The following 6 crystals of space group Fm-3m that contain fluorine are listed with their lattice parameter a and density, as calculated in SevenNet with SevenNet-l3i5+D3(BJ). Mean atomic mass is fixed by the formula and is not a calculated quantity.

```
crystal     a (Å)  mean atomic mass (u)  density (g/cm³)
Rb2NaScF6   8.646                 35.29              3.6
Rb2KAsF6    9.163                 39.89              3.4
Rb2PdF6     8.593                 43.48              4.1
Cs2NaScF6   8.881                 44.78              4.2
Cs3AlF6     9.337                 53.97              4.4
Cs3CeF6    10.178                 65.28              4.1
```

Cs3CeF6 has the largest lattice parameter a in the table (10.178 Å), Rb2PdF6 the smallest (8.593 Å). Crystals with a larger lattice parameter a mostly have a higher mean atomic mass as well. One exception: Rb2NaScF6, with lattice parameter an 8.646 Å, has a mean atomic mass of 35.29 u, while Rb2PdF6, with lattice parameter an 8.593 Å, has 43.48 u. So Rb2NaScF6 has the larger lattice parameter a but its mean atomic mass is lower.